### Lattice parameter c, shear modulus, density and elastic constant C33 across crystals with the wurtzite structure

The 15 crystals with the wurtzite structure in the table below are compared by their lattice parameter c, shear modulus, density and elastic constant C33. Every entry is a calculated value, obtained with CHGNet 0.3.0 as implemented in the chgnet package.

```json
[
  {"crystal": "MgS", "c (Å)": 6.5267, "shear modulus (GPa)": 13.8, "density (g/cm³)": 2.02, "C33 (GPa)": 72.90},
  {"crystal": "BP", "c (Å)": 5.2279, "shear modulus (GPa)": 27.3, "density (g/cm³)": 2.97, "C33 (GPa)": 198.59},
  {"crystal": "AlN", "c (Å)": 5.0094, "shear modulus (GPa)": 70.0, "density (g/cm³)": 3.20, "C33 (GPa)": 309.87},
  {"crystal": "AlAs", "c (Å)": 6.7161, "shear modulus (GPa)": 12.0, "density (g/cm³)": 3.59, "C33 (GPa)": 100.00},
  {"crystal": "ZnS", "c (Å)": 6.3244, "shear modulus (GPa)": 22.5, "density (g/cm³)": 3.99, "C33 (GPa)": 109.38},
  {"crystal": "GaP", "c (Å)": 6.3664, "shear modulus (GPa)": 16.1, "density (g/cm³)": 4.02, "C33 (GPa)": 124.41},
  {"crystal": "AlSb", "c (Å)": 7.2809, "shear modulus (GPa)": 8.0, "density (g/cm³)": 4.12, "C33 (GPa)": 74.99},
  {"crystal": "CuCl", "c (Å)": 6.2793, "shear modulus (GPa)": 12.2, "density (g/cm³)": 4.17, "C33 (GPa)": 81.73},
  {"crystal": "ZnSe", "c (Å)": 6.7095, "shear modulus (GPa)": 17.4, "density (g/cm³)": 5.05, "C33 (GPa)": 76.75},
  {"crystal": "InAs", "c (Å)": 7.2462, "shear modulus (GPa)": 5.2, "density (g/cm³)": 5.30, "C33 (GPa)": 45.66},
  {"crystal": "GaSb", "c (Å)": 7.3482, "shear modulus (GPa)": 6.6, "density (g/cm³)": 5.33, "C33 (GPa)": 66.40},
  {"crystal": "ZnO", "c (Å)": 5.2832, "shear modulus (GPa)": 32.7, "density (g/cm³)": 5.45, "C33 (GPa)": 178.48},
  {"crystal": "GaN", "c (Å)": 5.2068, "shear modulus (GPa)": 64.2, "density (g/cm³)": 5.95, "C33 (GPa)": 328.38},
  {"crystal": "InN", "c (Å)": 5.7980, "shear modulus (GPa)": 29.7, "density (g/cm³)": 6.65, "C33 (GPa)": 142.70},
  {"crystal": "WN", "c (Å)": 6.5497, "shear modulus (GPa)": 37.9, "density (g/cm³)": 13.82, "C33 (GPa)": 461.35}
]
```

Of all the entries, WN shows the highest elastic constant C33 and InAs the lowest: 461.35 GPa against 45.66 GPa. As a rule, though not without exceptions, the elastic constant C33 rises with the shear modulus. The tendency does not hold everywhere. For MgS, the shear modulus is 13.8 GPa, above the 12.0 GPa of AlAs, but the elastic constant C33 of MgS, 72.90 GPa, is lower than that of AlAs, 100.00 GPa. Those 4 crystals that contain nitrogen average 310.57 GPa in elastic constant C33, while the remaining ones average 102.66 GPa.